# Table of density, formation energy and mean nearest-neighbour distance for crystals that contain thallium

The following table holds results for 13 crystals that contain thallium, namely their density, formation energy and mean nearest-neighbour distance. These were computed with SevenNet-0 in SevenNet. The mean atomic mass in the table is not a result of the calculations. It follows directly from the chemical formula.

| crystal | density (g/cm³) | formation energy (eV/atom) | mean atomic mass (u) | mean nearest-neighbour distance (Å) |
|---|---|---|---|---|
| CsTlI3 (cubic perovskite) | 4.8 | −1.01 | 143.60 | 3.397 |
| Tl2BrF (P4/mmm) | 6.7 | −1.22 | 126.92 | 3.144 |
| TlP (CsCl type) | 8.8 | 0.60 | 117.68 | 3.070 |
| GaTlTeS (Fmmm) | 6.4 | −0.03 | 108.44 | 2.860 |
| Tl2SeBr6 (Fm-3m) | 5.4 | −0.62 | 107.46 | 2.837 |
| GaTlSe2 (I4/mcm) | 6.5 | −0.58 | 108.01 | 2.670 |
| In3TlP4 (P3m1) | 5.2 | −0.10 | 84.09 | 2.575 |
| TlNi2S2 (I4/mmm) | 6.9 | −0.34 | 77.18 | 2.467 |
| K2InTlSe2O2 (Pmm2) | 4.4 | −0.94 | 73.42 | 2.422 |
| KTlF4 (I4/mcm) | 5.3 | −2.16 | 53.25 | 2.252 |
| Tl2O3 (R-3c) | 10.1 | −0.68 | 91.35 | 2.248 |
| TiTl2F6 (P-3m1) | 6.0 | −2.75 | 63.40 | 2.144 |
| TlCuF4 (R-3m) | 7.0 | −1.52 | 57.32 | 2.081 |

Of the crystals in the table, CsTlI3 has the largest mean nearest-neighbour distance, at 3.397 Å, and TlCuF4 has the smallest, at 2.081 Å. The mean nearest-neighbour distance mostly follows the mean atomic mass, so that a higher mean atomic mass tends to come with a larger mean nearest-neighbour distance.

This does not hold for Tl2O3 and TlNi2S2. Although Tl2O3 has the higher mean atomic mass of the two (91.35 u against 77.18 u), its mean nearest-neighbour distance is smaller, at 2.248 Å against 2.467 Å. The comparison of TiTl2F6 with KTlF4 gives a further exception. Although TiTl2F6 reaches a higher mean atomic mass of 63.40 u, compared with 53.25 u for KTlF4, its mean nearest-neighbour distance (2.144 Å) is smaller than that of KTlF4 (2.252 Å).